The lattice parameter a and density of 10 crystals of the Cu3Au type were calculated with PBEsol, using VASP 6.6.1, and are collected in the table. The mean atomic mass is fixed by the formula and is not an output of the calculations.

| crystal | a (Å) | mean atomic mass (u) | density (g/cm³) |
|---|---|---|---|
| AuBi3 | 4.753 | 206.0 | 12.74 |
| Ce3Ga | 4.527 | 122.5 | 8.77 |
| HfRu3 | 3.898 | 120.4 | 13.51 |
| Ba3Ca | 6.004 | 113.0 | 3.47 |
| In3Ni | 4.277 | 100.8 | 8.55 |
| Nb3Sn | 4.172 | 99.4 | 9.09 |
| Fe3Au | 3.702 | 91.1 | 11.93 |
| Nb3Cu | 4.007 | 85.6 | 8.84 |
| Ga3Rh | 3.883 | 78.0 | 8.85 |
| Zn3Mo | 3.809 | 73.0 | 8.78 |

Crystals with a higher mean atomic mass mostly have a larger lattice parameter a as well. Ce3Ga and Ba3Ca go against this: Ce3Ga has the higher mean atomic mass (122.5 u against 113.0 u), yet its lattice parameter a is smaller (4.527 Å against 6.004 Å). HfRu3 and In3Ni are a further exception. HfRu3 has the higher mean atomic mass (120.4 u against 100.8 u), yet its lattice parameter a of 3.898 Å is smaller than that of In3Ni, which is 4.277 Å. The extremes of lattice parameter a are Ba3Ca with 6.004 Å and Fe3Au with 3.702 Å.